I used UPET 0.3.1 with PET-MAD-S 1.6 to calculate the maximum zone-centre phonon frequency without LO shift, density, bulk modulus and shear modulus of the 7 crystals of four elements in this table.

| crystal | max. phonon at Γ, no LO shift (cm⁻¹) | density (g/cm³) | bulk modulus (GPa) | shear modulus (GPa) |
|---|---|---|---|---|
| B4SbAsP2 (Pmm2) | 745.8 | 4.6 | 142.3 | 123.3 |
| Zn3Be2Te4Se (Imm2) | 482.1 | 5.4 | 52.7 | 31.4 |
| LaYPt4Ge4 (P4mm) | 240.8 | 11.4 | 121.2 | 26.7 |
| La2BrNF2 (P-6m2) | 475.1 | 5.4 | 74.9 | 23.5 |
| Cd2SnPb2Se5 (R3m) | 171.5 | 7.3 | 55.4 | 21.8 |
| Rb2KScH6 (Fm-3m) | 1496.5 | 2.3 | 20.6 | 16.6 |
| K2SiPbTe4 (C2/m) | 236.5 | 5.1 | 27.8 | 13.1 |

Of all entries, Rb2KScH6 comes out with the highest maximum zone-centre phonon frequency without LO shift (1496.5 cm⁻¹). The lowest maximum zone-centre phonon frequency without LO shift is that of Cd2SnPb2Se5, at 171.5 cm⁻¹. Sorting by maximum zone-centre phonon frequency without LO shift roughly reverses the order by density, since higher maximum zone-centre phonon frequencies without LO shift tend to come with lower densities. One pair that does not fit is Zn3Be2Te4Se (maximum zone-centre phonon frequency without LO shift 482.1 cm⁻¹, density 5.4 g/cm³) and K2SiPbTe4 (maximum zone-centre phonon frequency without LO shift 236.5 cm⁻¹, density 5.1 g/cm³). The maximum zone-centre phonon frequency without LO shift of Zn3Be2Te4Se is higher, and still its density is higher. For LaYPt4Ge4 I get a maximum zone-centre phonon frequency without LO shift of 240.8 cm⁻¹ and for K2SiPbTe4 one of 236.5 cm⁻¹, so nearly the same. Their densities, 11.4 g/cm³ and 5.1 g/cm³, are clearly apart. These calculations do not tell me whether all of these crystals can be made. Some of them exist only on paper.